The table gives the entropy at 298 K and transverse speed of sound of 14 crystals that contain copper, all of which I computed at the PBEsol level using Quantum ESPRESSO 7.5.

```
crystal     structure  entropy at 298 K (J/(K·mol of atoms))  transverse speed of sound (km/s)
Al3Cu      Cu3Au type                                     31                              3.11
CuS2             Pnnm                                     30                              2.87
AlCu3      Cu3Au type                                     30                              2.69
Sc2CuRu        P4/mmm                                     33                              2.94
SrCu2Si2       I4/mmm                                     30                              3.40
Ba2CuIO2         R-3m                                     37                              1.69
Al2NiCu       Heusler                                     28                              3.31
AlCuPt2        P4/mmm                                     34                              2.54
Cu6AuPd         Fm-3m                                     34                              2.41
NiCu           P4/mmm                                     29                              2.81
Cu2IBr          P-4m2                                     44                              1.59
BaCuSF         P4/nmm                                     35                              2.37
Ba2CuClO2        R-3m                                     34                              1.82
Al2CoCu       Heusler                                     27                              3.39
```

In general, the transverse speed of sound is lower where the entropy at 298 K is higher, although the trend is not strict. An exception is found for Al3Cu and NiCu: the entropy at 298 K of Al3Cu is higher (31 J/(K·mol of atoms) against 29 J/(K·mol of atoms)), yet its transverse speed of sound is higher (3.11 km/s against 2.81 km/s). I find another exception in Sc2CuRu and AlCu3. With 33 J/(K·mol of atoms) against 30 J/(K·mol of atoms), Sc2CuRu has the higher entropy at 298 K, but its transverse speed of sound is higher than that of AlCu3, at 2.94 km/s compared with 2.69 km/s. The 3 crystals that contain barium have a mean transverse speed of sound of 1.96 km/s, against 2.82 km/s for the rest. In terms of transverse speed of sound, SrCu2Si2 (3.40 km/s) and Cu2IBr (1.59 km/s) mark the two ends of the set.